Band gap and minimum optical phonon frequency computed for crystals of space group P-43m

The following table gives calculated band gap and minimum optical phonon frequency for 9 crystals of space group P-43m. The calculations used PBEsol and were carried out with Quantum ESPRESSO.

```json
[
  {"crystal": "GaIn3N4", "band gap (eV)": 0.000, "min. optical phonon at Γ (cm⁻¹)": 117.91},
  {"crystal": "NaSrIn3P4", "band gap (eV)": 0.328, "min. optical phonon at Γ (cm⁻¹)": 61.48},
  {"crystal": "B4AsN3", "band gap (eV)": 0.408, "min. optical phonon at Γ (cm⁻¹)": 365.99},
  {"crystal": "TaAu3S4", "band gap (eV)": 0.425, "min. optical phonon at Γ (cm⁻¹)": 29.73},
  {"crystal": "Al3GaSb4", "band gap (eV)": 0.425, "min. optical phonon at Γ (cm⁻¹)": 56.07},
  {"crystal": "Y3AlN4", "band gap (eV)": 0.670, "min. optical phonon at Γ (cm⁻¹)": 146.60},
  {"crystal": "AlB3P4", "band gap (eV)": 0.815, "min. optical phonon at Γ (cm⁻¹)": 208.72},
  {"crystal": "Ti4PdPt3Ge4", "band gap (eV)": 0.876, "min. optical phonon at Γ (cm⁻¹)": 105.01},
  {"crystal": "Mg3ZnSe4", "band gap (eV)": 2.083, "min. optical phonon at Γ (cm⁻¹)": 70.87}
]
```

The values of the band gap and of the minimum optical phonon frequency appear unrelated across these crystals. Values of the band gap lie between 0.000 eV, for GaIn3N4, and 2.083 eV, for Mg3ZnSe4.